Using the unnamed code at the r2SCAN level, we computed the density of states near the Fermi level, volume per atom, Fermi velocity and density of 9 elemental crystals. The table collects these results.

| crystal | structure | DOS within 0.2 eV of the Fermi level (states/eV per atom) | volume per atom (Å³) | mean Fermi velocity (×10⁵ m/s) | density (g/cm³) |
|---|---|---|---|---|---|
| Co | fcc | 0.6 | 10.8 | 5.5 | 9.020 |
| Nb | bcc | 1.5 | 18.0 | 5.8 | 8.570 |
| Pt | R-3m | 1.7 | 15.4 | 3.8 | 21.081 |
| Nb | Fddd | 1.1 | 18.4 | 5.8 | 8.404 |
| Ti | hcp | 0.9 | 17.3 | 3.1 | 4.593 |
| Sn | bcc | 0.6 | 26.8 | 15.5 | 7.350 |
| Pd | fcc | 2.1 | 14.9 | 2.9 | 11.839 |
| Pt | fcc | 1.8 | 15.3 | 4.3 | 21.185 |
| Sn | I4_1/amd | 0.4 | 27.6 | 13.3 | 7.139 |

The volume per atom ranges from 10.8 Å³ for Co to 27.6 Å³ for Sn (I4_1/amd). Compare the Fermi velocity with the volume per atom: where one is higher, the other is usually larger too. The tendency does not hold for Co and Ti. The Fermi velocity of Co is higher, 5.5 ×10⁵ m/s against 3.1 ×10⁵ m/s, but its volume per atom, 10.8 Å³, is smaller than that of Ti, 17.3 Å³.